### Calculated band gaps for crystals of four elements

The following table gives the band gaps for 8 crystals of four elements. The values are results of PBEsol0 calculations run in the unnamed code. All calculations used structures that had previously been relaxed with PBE. The column for mean atomic mass requires no calculation, since it is determined by the chemical formula.

```
crystal             mean atomic mass (u)  band gap (eV)
ZnPb2Se2S (I-4m2)                    112            1.9
ZnBe3Se3S (R3m)                       45            4.1
Ca2ZrHfO6 (I4/m)                      45            6.2
LuYAl2O6 (I-42m)                      41            6.1
Li2NbSbO6 (R3)                        32            4.9
Ca2ZrTiO6 (I4/m)                      32            5.1
ScAl2InO6 (P2_1/c)                    31            4.1
YTiAl2O6 (I-42m)                      29            3.2
```

The band gap and the mean atomic mass do not appear to be related in any systematic way for these crystals. Of all crystals listed, Ca2ZrHfO6 shows the largest band gap (6.2 eV). At the other end of the range stands ZnPb2Se2S, with 1.9 eV.